### How point defects in crystals that contain oxygen compare in substitution energy and distance to the site's neighbours

Using r2SCAN as implemented in VASP 6.6.1, we computed the substitution energy and distance to the site's neighbours of 7 point defects in crystals that contain oxygen, and the table shows them side by side.

| crystal | crystal structure | defect | substitution energy (eV) | mean distance to neighbours (Å) |
|---|---|---|---|---|
| Zr3GeO8 | I-42m | S-doped, cell of 24 atoms | 5.0 | 2.482 |
| Ba6Ni5O15 | R32 | Ag-doped, cell of 26 atoms | 3.9 | 2.171 |
| AlGaCu2O4 | P-3m1 | Sn-doped, cell of 32 atoms | 3.4 | 2.068 |
| In2O3 | R-3c | Ge-doped, cell of 30 atoms | 1.4 | 1.974 |
| CdH2O2 | – | F-doped, sheet, cell of 35 atoms | 1.1 | 0.949 |
| La2BiO2 | I4/mmm | Sb-doped, cell of 25 atoms | -0.1 | 3.934 |
| Na2TaO3 | C2/m | Ca-doped, cell of 36 atoms | -0.2 | 2.364 |

As far as this table goes, substitution energy and distance to the site's neighbours appear unrelated. No other crystal in the table reaches the distance to the site's neighbours of Sb-doped La2BiO2, 3.934 Å, and none falls below that of F-doped CdH2O2, 0.949 Å. The energies given are those of neutral defects, where atoms are exchanged with the pure elements.